Below are 11 point defects in crystals that contain nickel with their change in volume per atom and distance to the site's neighbours, calculated with PET-OMat-S using UPET.

```
crystal     crystal structure                      defect  change in volume (%)  mean distance to neighbours (Å)
Al4Ni3Pt                   R3                    6.25% Ga                   0.1                           2.7147
AlNi2SbO6                  R3  Sn-doped, cell of 40 atoms                   2.7                           2.0728
NiRu2                   P-3m1                    5.56% Co                  −1.0                           2.6133
Ni5Te8                  P-3m1                     12.5% I                   1.9                           2.7089
CoNi3B2                  Fmm2                    8.33% Cu                   0.6                           2.4795
HfNiSn           half-Heusler  In-doped, cell of 24 atoms                   0.2                           2.6648
Ni3Si              Cu3Au type                    16.7% Co                  −0.3                           2.4728
Al3CoNiIr                P4mm                    16.7% Ge                   1.0                           2.7367
Ti6Ni16Ge7              Fm-3m  Mo-doped, cell of 29 atoms                  −0.4                           2.9306
Sr2Ni2SiGe               Pmm2                      25% Fe                  −0.3                           2.3106
Al3Ni                   P-6m2                    11.1% Cu                   0.5                           2.5293
```

Sn-doped AlNi2SbO6 has the largest change in volume per atom in the table, at 2.7 %. NiRu2 with 5.56% Co has the smallest change in volume per atom, at −1.0 %. In this set, the distance to the site's neighbours and the change in volume per atom seem to vary independently of each other. Al4Ni3Pt with 6.25% Ga and Ni5Te8 with 12.5% I have nearly the same distance to the site's neighbours (2.7147 Å and 2.7089 Å) but clearly different change in volume per atom (0.1 % and 1.9 %).